Crystals that contain zinc: densities of states near the Fermi level

For this exercise I calculated the densities of states near the Fermi level of 10 crystals that contain zinc with PBEsol, running SIESTA 5.4.2, and collected the results in the table below. For the structures themselves I relied on a prior relaxation with r2SCAN. Only the mean atomic mass is not a calculated result here. The formula determines it.

| crystal | structure | DOS within 0.2 eV of the Fermi level (states/eV per atom) | mean atomic mass (u) |
|---|---|---|---|
| ZrNbZn2 | Amm2 | 1.109 | 78.72 |
| LaZn | CsCl type | 1.007 | 102.14 |
| Rb2ZnCoCl6 | P-3m1 | 0.719 | 50.79 |
| Zn3GaAs2P | P-6m2 | 0.519 | 63.81 |
| Zn3InAs2P | P-6m2 | 0.449 | 70.25 |
| ZnPd6BBi | P-6 | 0.444 | 102.63 |
| Rb2ZnCuCl6 | P-3m1 | 0.427 | 51.26 |
| ScZn2Ge2 | I4/mmm | 0.329 | 64.20 |
| HfZn3Ga3 | R-3m | 0.265 | 83.40 |
| LuZnCuAs2 | P3m1 | 0.065 | 90.75 |

The density of states near the Fermi level ranges from 0.065 states/eV per atom for LuZnCuAs2 up to 1.109 states/eV per atom for ZrNbZn2. I find no clear connection between mean atomic mass and density of states near the Fermi level among these crystals.